For 10 point defects in crystals that contain beryllium, the change in volume per atom, maximum atomic spin moment and gap between filled and empty levels were calculated with PBEsol in the unnamed plane-wave code. The results are given in the following table.

```
crystal     crystal structure                      defect  change in volume (%)  max. spin moment of an atom (μB)  gap between filled and empty levels (eV)
BeS               zinc blende  Ge-doped, cell of 54 atoms                 0.929                             0.436                                      0.00
CsBe2BO3F2                R32  Cl-doped, cell of 36 atoms                 3.721                             0.110                                      0.00
BeAg2SnS4                 I-4   V-doped, cell of 32 atoms                −2.275                             0.925                                      0.00
BeCd3S4                 P-43m  Sb-doped, cell of 32 atoms                 2.292                             0.178                                      0.00
BeO                  P4_2/mnm  Sb-doped, cell of 64 atoms                 4.449                             0.152                                      0.72
MgBe4Se4S                Imm2   P-doped, cell of 50 atoms                 0.230                             0.217                                      0.20
BeSe              zinc blende  Ge-doped, cell of 54 atoms                 0.262                             0.419                                      0.00
BeTe              zinc blende  Sn-doped, cell of 54 atoms                 0.052                             0.302                                      0.00
BeAg2SiS4                 I-4  Sb-doped, cell of 40 atoms                 2.606                             0.111                                      0.00
BeAg2SnSe4                I-4  Cl-doped, cell of 32 atoms                 0.718                             0.156                                      0.00
```

The maximum atomic spin moment ranges from 0.110 μB for Cl-doped CsBe2BO3F2 to 0.925 μB for V-doped BeAg2SnS4. The data indicate that change in volume per atom and maximum atomic spin moment tend to move in opposite directions. A larger change in volume per atom is mostly accompanied by a smaller maximum atomic spin moment. One exception is Ge-doped BeS, compared with P-doped MgBe4Se4S. Although the change in volume per atom of Ge-doped BeS is larger (0.929 % against 0.230 %), its maximum atomic spin moment (0.436 μB) is larger than that of P-doped MgBe4Se4S (0.217 μB).